This table collects the calculated Grüneisen parameter and lattice parameter a of 13 crystals of space group R3. VASP 6.6.1 serves for all calculations, which use PBEsol.

| crystal | Grüneisen parameter at 300 K | a (Å) |
|---|---|---|
| NaLiNb2O6 | 1.682 | 5.2733 |
| Li2TaNbO6 | 1.394 | 5.1380 |
| AlGa3O6 | 1.392 | 4.9480 |
| Al3GaO6 | 1.341 | 4.8324 |
| Ca3Ga3Ge2SnH3 | 1.311 | 7.2386 |
| Mg2SiGeO6 | 1.299 | 4.8601 |
| Mg2TiSnO6 | 1.293 | 5.1707 |
| BaSr2Al3Ge3H3 | 1.187 | 7.3863 |
| Ba2SrAl3Ge3H3 | 1.184 | 7.4415 |
| Ba3Al3SiGe2H3 | 1.170 | 7.4790 |
| Ba3Al3Si2GeH3 | 1.153 | 7.4628 |
| BaSr2Al3Si3H3 | 1.146 | 7.3438 |
| Ba2SrAl3Si3H3 | 1.140 | 7.3957 |

NaLiNb2O6 has the largest Grüneisen parameter in the table (1.682), and Ba2SrAl3Si3H3 has the smallest Grüneisen parameter (1.140). A larger lattice parameter a mostly goes with a smaller Grüneisen parameter in this set. One exception is NaLiNb2O6: its lattice parameter a is larger than that of Mg2SiGeO6 (5.2733 Å against 4.8601 Å), yet its Grüneisen parameter is larger (1.682 against 1.299). With almost equal lattice parameter a, 5.2733 Å for NaLiNb2O6 and 5.1707 Å for Mg2TiSnO6, the two crystals still differ clearly in Grüneisen parameter: 1.682 against 1.293. Averaged over the 6 crystals that contain barium, the Grüneisen parameter is 1.163. The other crystals give a mean of 1.387. The results do not establish that every crystal here can be made, and some are known only from calculations.